### Crystals of space group P3m1 compared by net spin moment per atom and formation energy

For a first look at crystals of space group P3m1, the table shows the net spin moment per atom and formation energy of 8 of them, as calculated with PBEsol in VASP 6.6.1. The mean atomic mass only depends on which atoms are in the formula, so it is not part of the calculated results.

| crystal | net moment per atom (μB) | mean atomic mass (u) | formation energy (eV/atom) |
|---|---|---|---|
| CoHg5O6 | 0.27 | 96.5 | -0.27 |
| ZrHfVSe6 | 0.21 | 88.3 | -0.81 |
| MnFe2NiGe2 | 0.94 | 61.8 | -0.19 |
| Fe3Co10Ni | 1.64 | 58.3 | 0.04 |
| La2YTiO6 | 0.10 | 51.1 | -3.26 |
| AlCo | 0.56 | 43.0 | -0.04 |
| Zn5CoO6 | 0.25 | 40.2 | -1.34 |
| LiCrSO | 0.75 | 26.7 | -1.35 |

Of all the crystals in the table, Fe3Co10Ni has the highest formation energy, 0.04 eV/atom, and La2YTiO6 has the lowest, -3.26 eV/atom. Crystals with a higher formation energy mostly have a larger net spin moment per atom as well. Here is one case that does not fit: the formation energy is -0.27 eV/atom for CoHg5O6 and -1.35 eV/atom for LiCrSO, while the net spin moment per atom is 0.27 μB for CoHg5O6 and 0.75 μB for LiCrSO, so CoHg5O6 has the smaller net spin moment per atom of the two. Averaged over the 4 crystals that contain oxygen, the formation energy is -1.55 eV/atom. Over all the others, it is -0.25 eV/atom.